### Calculated maximum shift of a host atom and maximum gap near the Fermi level for point defects in crystals that contain zinc

Calculated maximum shift of a host atom and maximum gap near the Fermi level for 9 point defects in crystals that contain zinc. Method r2SCAN, program VASP.

```
crystal     crystal structure                                               defect  max. shift of a host atom (Å)  max. gap near the Fermi level (eV)
Mg4ZnO5                  R-3m    Zn-on-Mg antisite (site 2 of 2), cell of 40 atoms                            0.0                               4.122
Zn4Te2SeS                P3m1  Zn vacancy (next to 3 S and 1 Te), cell of 31 atoms                            0.2                               1.707
Zn2Sn3O8               P6_3mc                         Sn vacancy, cell of 25 atoms                            0.6                               0.638
Zn2TeS                    R3m                  Zn-on-Te antisite, cell of 28 atoms                            0.4                               0.788
MgZnTe2                   R3m    Te-on-Zn antisite (site 2 of 2), cell of 32 atoms                            0.4                               0.707
ZnO                 rock salt                          O vacancy, cell of 31 atoms                            0.1                               1.704
Ba2ZnN2                I4/mmm                    Ba interstitial, cell of 26 atoms                            0.6                               0.547
MgZnSnO4                 Imma                  Zn-on-Mg antisite, cell of 28 atoms                            0.0                               1.982
Zn2Cd2SeS3                 Pm                    Se interstitial, cell of 33 atoms                            1.1                               1.474
```

Of all entries, the Zn-on-Mg antisite in Mg4ZnO5 has the largest maximum gap near the Fermi level and the Ba interstitial in Ba2ZnN2 the smallest (4.122 eV and 0.547 eV). Where the maximum shift of a host atom is larger, the maximum gap near the Fermi level is mostly smaller. Counterexample: maximum shift of a host atom of the Se interstitial in Zn2Cd2SeS3 is larger than that of the Te-on-Zn antisite in MgZnTe2 (1.1 Å, 0.4 Å), yet the maximum gap near the Fermi level of the Se interstitial in Zn2Cd2SeS3 is larger (1.474 eV, 0.707 eV). Mean maximum gap near the Fermi level: 2.270 eV for the 3 crystals that contain magnesium, 1.143 eV for the others.